# Crystals of space group C2: minimum direct gap and effective electron mass

We calculated the minimum direct gap and effective electron mass of 9 crystals of space group C2 with LDA. The calculations were run in VASP. The results are in the table. The crystal structures were relaxed with PBE before these calculations.

```
crystal,minimum direct gap (eV),electron mass (mₑ)
YScSi2O7,4.682,1.87
ScInSi2O7,3.332,0.53
Si3Ge3N8,2.700,0.35
ScAlSi2O7,4.500,1.48
Ge3Se2O4,1.033,0.30
Si3Se2O4,2.464,0.43
ScGaSi2O7,3.882,0.61
SrAg4PbO4,1.910,0.74
Sn3Se2O4,0.736,0.25
```

Of all the crystals, YScSi2O7 has the largest effective electron mass (1.87 mₑ). Sn3Se2O4 has the smallest effective electron mass (0.25 mₑ). The minimum direct gap and the effective electron mass tend to rise together. A crystal with a larger minimum direct gap usually has a larger effective electron mass too. An exception is ScInSi2O7. Its minimum direct gap is larger than that of SrAg4PbO4, at 3.332 eV against 1.910 eV. Its effective electron mass is smaller, though, at 0.53 mₑ against 0.74 mₑ. Of the crystals in the table, 4 contain scandium. On average, their effective electron mass is 1.12 mₑ. For the remaining ones it is 0.41 mₑ.